Computed surface energy and mean nearest-neighbour distance for films that contain titanium

For 9 films that contain titanium, the table reports the surface energy and mean nearest-neighbour distance as calculated with PET-OMat-S in UPET.

| crystal | crystal structure | film | surface energy (J/m²) | mean nearest-neighbour distance (Å) |
|---|---|---|---|---|
| TiSe(10-10) | NiAs type | 8.7 Å | 0.6 | 2.5189 |
| Ti2In5(100) | P4/mbm | 14.9 Å | 1.0 | 2.9564 |
| TiCu(001) | P4/nmm | 5.8 Å | 2.4 | 2.5782 |
| TiTa3NbC5(010) | Imm2 | 6.7 Å | 1.3 | 2.1721 |
| TiVSi4(010) | Amm2 | 5.2 Å | 1.9 | 2.4745 |
| TiNiSi4(11-20) | R-3m | 5.5 Å | 1.4 | 2.3523 |
| TiAl3(100) | I4/mmm | 7.8 Å | 1.6 | 2.7438 |
| TiSi2(001) | Fddd | 8.6 Å | 1.7 | 2.5110 |
| TiNiGe2(100) | Pmn2_1 | 7.7 Å | 1.1 | 2.4713 |

The surface energy ranges from 0.6 J/m² for TiSe(10-10) to 2.4 J/m² for TiCu(001). The table reveals no clear link between the mean nearest-neighbour distance and the surface energy. TiVSi4(010) and TiNiGe2(100) have nearly the same mean nearest-neighbour distance (2.4745 Å and 2.4713 Å) but clearly different surface energies (1.9 J/m² and 1.1 J/m²).